# The minimum direct gaps of crystals that contain chlorine

Calculations with PBEsol in Elk 10.4.9 gave the minimum direct gaps of 12 crystals that contain chlorine. These values are collected in the table. The structures used here come from an earlier relaxation with r2SCAN. Mean atomic mass depends only on the formula. It is not a result of the calculations.

\begin{tabular}{lrr}
\hline
crystal & minimum direct gap (eV) & mean atomic mass (u) \\
\hline
InAgAsCl (P3m1) & 0.238 & 83.3 \\
CsSnBrCl2 (P4/mmm) & 0.442 & 80.5 \\
Cs2PbCl6 (Fm-3m) & 1.349 & 76.2 \\
Cs2PtCl6 (Fm-3m) & 1.924 & 74.8 \\
AgCl (rock salt) & 2.849 & 71.7 \\
Rb2LaAgCl6 (Fm-3m) & 3.512 & 63.0 \\
NaCdCl3 (cubic perovskite) & 2.507 & 48.4 \\
K2SnCl6 (Fm-3m) & 2.381 & 45.5 \\
LiCdCl3 (cubic perovskite) & 2.546 & 45.1 \\
K2NaAsCl6 (Fm-3m) & 3.219 & 38.9 \\
LiCl (rock salt) & 6.291 & 21.2 \\
Li6BrClO2 (P4/mmm) & 4.506 & 18.9 \\
\hline
\end{tabular}

The minimum direct gap tends to fall as the mean atomic mass rises. It is mostly smaller where the mean atomic mass is higher. Check AgCl and K2SnCl6 for yourself. AgCl has the higher mean atomic mass (71.7 u, against 45.5 u for K2SnCl6), yet its minimum direct gap (2.849 eV) is larger than that of K2SnCl6 (2.381 eV).

These calculations do not tell whether each crystal can be made. Some of them are only hypothetical.